**Computed values: mean nearest-neighbour distance and maximum atomic spin moment of crystals that contain chromium**

Below are the mean nearest-neighbour distance and maximum atomic spin moment of 10 crystals that contain chromium. We calculated them with PBE, using VASP. One column is different: the mean atomic mass is taken from the formula, not from the calculations.

| crystal | structure | mean nearest-neighbour distance (Å) | mean atomic mass (u) | max. spin moment of an atom (μB) |
|---|---|---|---|---|
| Cr2HF | P-4m2 | 1.8418 | 31.0 | 2.60 |
| CrFeCoO4 | Imma | 1.9565 | 33.0 | 2.79 |
| CrSe2O6 | P2_1/c | 1.7624 | 34.0 | 1.99 |
| Li3Zn3Cr2 | P4mm | 2.7327 | 40.1 | 3.67 |
| CrCuS2 | R3m | 2.2959 | 44.9 | 2.88 |
| NaCrSeS | R3m | 2.5778 | 46.5 | 2.97 |
| Cr3TlB4 | Pmmm | 2.0341 | 50.5 | 0.58 |
| VCrSe2 | C2/m | 2.5762 | 65.2 | 3.41 |
| CrSb | P6_3/mmc | 2.6894 | 86.9 | 3.16 |
| Mn3Cr3Bi2 | P-6m2 | 2.4905 | 92.3 | 2.25 |

Li3Zn3Cr2 has the largest mean nearest-neighbour distance in the table, at 2.7327 Å. CrSe2O6 has the smallest mean nearest-neighbour distance, at 1.7624 Å. Crystals with a larger maximum atomic spin moment tend to have a larger mean nearest-neighbour distance as well. The rule is not strict. Cr2HF and Cr3TlB4 break the pattern. With 2.60 μB against 0.58 μB, Cr2HF has the larger maximum atomic spin moment. Its mean nearest-neighbour distance of 1.8418 Å is smaller than the 2.0341 Å of Cr3TlB4.